### Young's modulus, volume per atom and elastic constant C33 of crystals that contain tantalum

For 15 crystals that contain tantalum, the table gives the Young's modulus, volume per atom and elastic constant C33 as calculated with PET-OMAD-S in UPET.

| crystal | structure | Young's modulus (GPa) | volume per atom (Å³) | C33 (GPa) |
|---|---|---|---|---|
| BaTaTe3 | P6_3/mmc | 38.1 | 30.64 | 95.6 |
| ZrTiTaAl5 | P4/mmm | 165.1 | 16.55 | 185.7 |
| HfTa2Si3C6 | P3m1 | 193.9 | 12.47 | 343.7 |
| Ta4B3 | R3m | 195.1 | 13.07 | 355.3 |
| TaCo2Rh | P4/mmm | 355.2 | 12.50 | 364.1 |
| TaNbN | P3m1 | 237.4 | 13.24 | 395.7 |
| TaCo2Ir | P4/mmm | 402.4 | 12.68 | 416.0 |
| TaW6Mo | R-3m | 288.7 | 15.86 | 426.0 |
| Zr3Ta2MoC6 | P3m1 | 404.5 | 11.59 | 434.4 |
| TaSi5C6 | P3m1 | 255.2 | 10.98 | 448.6 |
| Li2TaNbO6 | P4/m | 240.8 | 11.27 | 488.4 |
| Ta3Al3N8 | R-3m | 284.9 | 10.81 | 489.8 |
| TaNbB2 | P4/mmm | 398.8 | 11.99 | 525.1 |
| Ta3Nb2VN6 | P31m | 413.2 | 10.99 | 603.9 |
| TaC | P6_3/mmc | 224.5 | 12.92 | 708.5 |

The volume per atom tends to fall as the elastic constant C33 rises. TaW6Mo and HfTa2Si3C6 run against this tendency. TaW6Mo has the higher elastic constant C33, 426.0 GPa against 343.7 GPa, but its volume per atom, 15.86 Å³, is larger than the 12.47 Å³ of HfTa2Si3C6. In the table, TaC has the highest elastic constant C33, at 708.5 GPa, and BaTaTe3 has the lowest elastic constant C33, at 95.6 GPa.